# Table of volume per atom and refractive index at 589 nm, crystals of three elements

The table lists volume per atom and refractive index at 589 nm for 7 crystals of three elements, calculated with HSE06+D3 in VASP.

```
crystal          volume per atom (Å³)  refractive index at 589 nm
ScNbF8 (Amm2)                   12.10                       1.585
NbInF8 (Amm2)                   12.72                       1.552
CuCN (P6mm)                     18.00                       1.844
AuCN (P6mm)                     18.45                       2.157
AgCN (P6mm)                     20.07                       1.795
Zr2PtS6 (P-31m)                 22.21                       3.573
Bi2TeSe2 (R-3m)                 30.93                       5.937
```

As a rule, the refractive index at 589 nm is higher in crystals whose volume per atom is larger. NbInF8 and ScNbF8 break the pattern. Volume per atom: 12.72 Å³ for NbInF8, 12.10 Å³ for ScNbF8. Refractive index at 589 nm: 1.552 for NbInF8, 1.585 for ScNbF8, so the refractive index at 589 nm of NbInF8 is lower.